We calculated the effective electron masses of 10 crystals that contain oxygen with PBEsol, using SIESTA. The results are collected in the table. Structural relaxation was done beforehand, with r2SCAN. The mean atomic mass in the table is not a result of the calculations. It follows directly from the formula.

```
crystal             mean atomic mass (u)  electron mass (mₑ)
NaP3H2O9 (P-1)                      17.5                 0.6
YScO3 (Cm)                          36.4                 2.2
CaMg2WO6 (P2_1/c)                   36.9                 0.9
YCu3Au2O6 (C2/m)                    64.1                 1.5
WO3 (R-3c)                          58.0                 0.2
Na2TaNbO6 (Pmm2)                    41.6                 0.4
Sr2HfTiO6 (P4/mmm)                  49.8                 0.6
NaLi3Ta4O12 (R32)                   48.0                 0.6
Ta2O5 (Cm)                          63.1                 2.3
LuYSi2O7 (C2)                       39.3                 0.5
```

The largest effective electron mass in the table belongs to Ta2O5, at 2.3 mₑ. The smallest belongs to WO3, at 0.2 mₑ. We see no clear connection between the mean atomic mass and the effective electron mass of these crystals. With a mean atomic mass of 36.4 u for YScO3 and 36.9 u for CaMg2WO6, the two are almost equal in mean atomic mass. Their effective electron mass, however, differs clearly: 2.2 mₑ against 0.9 mₑ.